Effective electron mass, formation energy and density computed for crystals of space group Cm

The table below lists the effective electron mass, formation energy and density of 8 crystals of space group Cm, calculated with PBEsol in GPAW. Note on the columns: the mean atomic mass is obtained from the formula, not from the calculations.

```json
[
  {"crystal": "Al3GaTe2S4", "electron mass (mₑ)": 0.34, "formation energy (eV/atom)": -0.785, "mean atomic mass (u)": 53.41, "density (g/cm³)": 3.5},
  {"crystal": "MgTiO3", "electron mass (mₑ)": 2.83, "formation energy (eV/atom)": -2.908, "mean atomic mass (u)": 24.03, "density (g/cm³)": 4.1},
  {"crystal": "CsRbK2Se6", "electron mass (mₑ)": 0.51, "formation energy (eV/atom)": -0.800, "mean atomic mass (u)": 77.04, "density (g/cm³)": 4.0},
  {"crystal": "CaMnSeS", "electron mass (mₑ)": 0.61, "formation energy (eV/atom)": -1.175, "mean atomic mass (u)": 51.51, "density (g/cm³)": 4.2},
  {"crystal": "GaAlN2", "electron mass (mₑ)": 0.25, "formation energy (eV/atom)": -0.987, "mean atomic mass (u)": 31.18, "density (g/cm³)": 4.6},
  {"crystal": "MnCdSe2", "electron mass (mₑ)": 0.15, "formation energy (eV/atom)": -0.393, "mean atomic mass (u)": 81.32, "density (g/cm³)": 5.3},
  {"crystal": "Ga4In2As3P3", "electron mass (mₑ)": 0.05, "formation energy (eV/atom)": -0.282, "mean atomic mass (u)": 68.85, "density (g/cm³)": 4.9},
  {"crystal": "Ca2MgCd3Sb4", "electron mass (mₑ)": 0.17, "formation energy (eV/atom)": -0.526, "mean atomic mass (u)": 92.87, "density (g/cm³)": 5.6}
]
```

In general, the higher the density, the smaller the effective electron mass, although the trend is not strict. The trend does not hold for every pair. MgTiO3 has the higher density (4.1 g/cm³ against 3.5 g/cm³), yet its effective electron mass is larger than that of Al3GaTe2S4 (2.83 mₑ against 0.34 mₑ).